## The maximum shift of a host atom and outward shift of the neighbours of point defects in crystals that contain gallium

In the following table you will find 7 point defects in crystals that contain gallium together with their maximum shift of a host atom and outward shift of the neighbours. All of these numbers were calculated with r2SCAN in VASP.

```
crystal       crystal structure                                               defect  max. shift of a host atom (Å)  mean outward shift of neighbours (Å)
GaIn2SbAs2                 P3m1                         Sb vacancy, cell of 23 atoms                          0.501                                -0.265
Nb3Ga                     Pm-3n                         Ga vacancy, cell of 31 atoms                          0.143                                -0.015
LiGa                      Fd-3m                         Ga vacancy, cell of 31 atoms                          0.603                                -0.307
AlGa3Sb2As2                Pmm2   Sb-on-Al antisite (next to 4 Sb), cell of 32 atoms                          0.346                                 0.238
Al5GaP6                    P31m           Al vacancy (site 1 of 2), cell of 35 atoms                          0.079                                -0.003
Al2Ga3InP3N3               P31m  P vacancy (next to 1 Al and 3 Ga), cell of 35 atoms                          0.393                                -0.090
GaIn2Sb3                   P3m1           In vacancy (site 2 of 2), cell of 23 atoms                          0.387                                -0.346
```

As a tendency, the outward shift of the neighbours falls as the maximum shift of a host atom rises in this table. The tendency does not hold for the Sb vacancy in GaIn2SbAs2 and the In vacancy in GaIn2Sb3. The maximum shift of a host atom of the Sb vacancy in GaIn2SbAs2 is 0.501 Å and that of the In vacancy in GaIn2Sb3 is 0.387 Å, but the outward shift of the neighbours of the Sb vacancy in GaIn2SbAs2, -0.265 Å, is larger than the -0.346 Å of the In vacancy in GaIn2Sb3. Of the crystals in the table, 3 contain aluminium. Their mean outward shift of the neighbours is 0.048 Å, while the others average -0.233 Å.